For 7 films that contain vanadium, the work function and net spin moment per atom have been calculated with LDA, using GPAW 26.7.0. The results are collected in the table below. Structural relaxation had been carried out in advance with PBEsol, and the resulting geometries were used as given.

```
crystal          crystal structure                    film  work function (eV)  net moment per atom (μB)
VCo2Si3(111)                     –  12 Å, V at the surface                3.69                      0.00
TiVSi2(100)                      –   7 Å, V at the surface                4.36                      0.00
Ti2TaVSi4(010)                   –  10 Å, V at the surface                4.45                      0.23
TiVSiGe(100)                     –   7 Å, V at the surface                4.62                      0.21
V2W5Si5Ge3(100)                  –   8 Å, V at the surface                4.67                      0.10
VPtSi(110)            half-Heusler                  10.2 Å                4.88                      0.15
VAu4(110)                     I4/m                  13.6 Å                5.11                      0.43
```

In general, the larger the work function, the larger the net spin moment per atom, with some exceptions. One departure from the trend concerns V2W5Si5Ge3(100) and Ti2TaVSi4(010). With a work function of 4.67 eV, V2W5Si5Ge3(100) lies above Ti2TaVSi4(010) at 4.45 eV, but its net spin moment per atom, 0.10 μB, is smaller than that of Ti2TaVSi4(010), 0.23 μB.